Calculated elastic constant C12, elastic constant C33 and density for crystals of space group P4mm

The table lists the elastic constant C12, elastic constant C33 and density of 12 crystals of space group P4mm, all calculated with EAM in LAMMPS 22 Jul 2025.

```
crystal       C12 (GPa)  C33 (GPa)  density (g/cm³)
Fe2Pd3Pt3        202.74      287.4            15.19
Fe5Co6NiPt2      193.75      248.3            11.18
Ni3Pd2Pt3        185.62      235.2            15.09
Co3Ni3Pt2        179.31      242.0            13.24
Fe2Co3Ni2Pt7     156.31      239.9            16.43
FeCo2Ni4Pt       155.18      209.4            11.10
Fe2Co3Ni3        143.45      192.6             8.63
Co2Ni2PdPt3      143.10      236.0            15.01
CoNiPdPt         128.39      225.5            13.49
Co2CuAg           76.35      166.6             9.17
Ti7Al4Ag3         49.06       88.2             5.19
Fe2CoNi           39.24      168.2             8.37
```

- The highest density belongs to Fe2Co3Ni2Pt7 (16.43 g/cm³) and the lowest to Ti7Al4Ag3 (5.19 g/cm³).
- On the whole, the density is higher where the elastic constant C33 is higher, although the rule is not strict.
- Not every pair fits, however. Compared with Ni3Pd2Pt3, Fe5Co6NiPt2 has the higher elastic constant C33, 248.3 GPa against 235.2 GPa, and still its density of 11.18 g/cm³ is lower than the 15.09 g/cm³ of Ni3Pd2Pt3.
- The same departure appears when Co3Ni3Pt2 is set against Co2Ni2PdPt3, since Co3Ni3Pt2 has the higher elastic constant C33 of the two (242.0 GPa versus 236.0 GPa) while its density is lower, at 13.24 g/cm³ as opposed to 15.01 g/cm³.
- The mean density is 13.84 g/cm³ for the 8 crystals that contain platinum and 7.84 g/cm³ for those that do not.

Calculations of this kind do not tell us whether all of these crystals can actually be made, and some of them exist only on paper.